Listed below are 13 sheets that contain hafnium with their mean nearest-neighbour distance, energy above the bulk and band gap, calculated in SIESTA 5.4.2 at the LDA level.

| crystal | form | mean nearest-neighbour distance (Å) | energy above the bulk (J/m²) | band gap (eV) |
|---|---|---|---|---|
| HfTe2 | 5 layers | 2.845 | 0.4 | 0.000 |
| HfSnTe2Se2 | 2 layers | 2.721 | 0.2 | 0.000 |
| ZrHfTeSe3 | single layer | 2.676 | 0.3 | 0.000 |
| Zr2HfSe6 | 2 layers | 2.651 | 0.3 | 0.295 |
| HfSe2 | 4 layers | 2.640 | 0.3 | 0.235 |
| HfTiTe2Se2 | 2 layers | 2.632 | 0.4 | 0.000 |
| HfTaSe4 | 4 layers | 2.595 | 0.4 | 0.000 |
| HfTiAs2Br2 | single layer | 2.559 | 0.3 | 1.202 |
| HfSnSe2S2 | single layer | 2.555 | 0.3 | 0.000 |
| ZrHfS4 | 4 layers | 2.516 | 0.3 | 0.719 |
| HfBrN | 3 layers | 2.342 | 0.2 | 1.740 |
| HfS3 | 2 layers | 2.333 | 0.3 | 0.786 |
| HfSnO3 | single layer | 2.079 | 0.3 | 3.454 |

In most cases, a larger mean nearest-neighbour distance goes with a smaller band gap. Zr2HfSe6 and HfSnSe2S2 depart from this tendency. The mean nearest-neighbour distance of Zr2HfSe6 is larger (2.651 Å against 2.555 Å), but its band gap is larger (0.295 eV against 0.000 eV). The 7 crystals that contain selenium have a mean band gap of 0.076 eV, the others a mean of 1.317 eV.